### Table of density and lattice parameter a for crystals with the cubic perovskite structure

The table holds calculated density and lattice parameter a. It covers 10 crystals with the cubic perovskite structure. The method is SevenNet-l3i5, and the program is SevenNet. The mean atomic mass is derived from the formula, not from the calculations.

| crystal | mean atomic mass (u) | density (g/cm³) | a (Å) |
|---|---|---|---|
| KMgH3 | 13.29 | 1.692 | 4.0243 |
| GaBiO3 | 65.34 | 9.182 | 3.8948 |
| SrRuO3 | 47.34 | 6.212 | 3.9848 |
| CsPbF3 | 79.42 | 5.605 | 4.8999 |
| SrSbO3 | 51.48 | 5.742 | 4.2066 |
| YTiO3 | 36.95 | 5.200 | 3.8930 |
| KCuCl3 | 41.80 | 3.043 | 4.8496 |
| RbZnF3 | 41.57 | 4.708 | 4.1851 |
| CsPbCl3 | 89.29 | 3.925 | 5.7378 |
| CsCdBr3 | 97.01 | 4.521 | 5.6268 |

Crystals with a higher mean atomic mass mostly have a larger lattice parameter a as well. Compare GaBiO3 with KCuCl3. The mean atomic mass of GaBiO3, 65.34 u, is higher than the 41.80 u of KCuCl3. The lattice parameter a of GaBiO3, 3.8948 Å, is smaller than the 4.8496 Å of KCuCl3. This goes against the tendency.

SrRuO3 and RbZnF3 are a further exception. SrRuO3 has the higher mean atomic mass, at 47.34 u against 41.57 u. Its lattice parameter a is still smaller, at 3.9848 Å against 4.1851 Å. The 3 crystals that contain caesium have a mean lattice parameter a of 5.4215 Å. The others have a mean of 4.1483 Å. The lattice parameter a ranges from 3.8930 Å for YTiO3 to 5.7378 Å for CsPbCl3.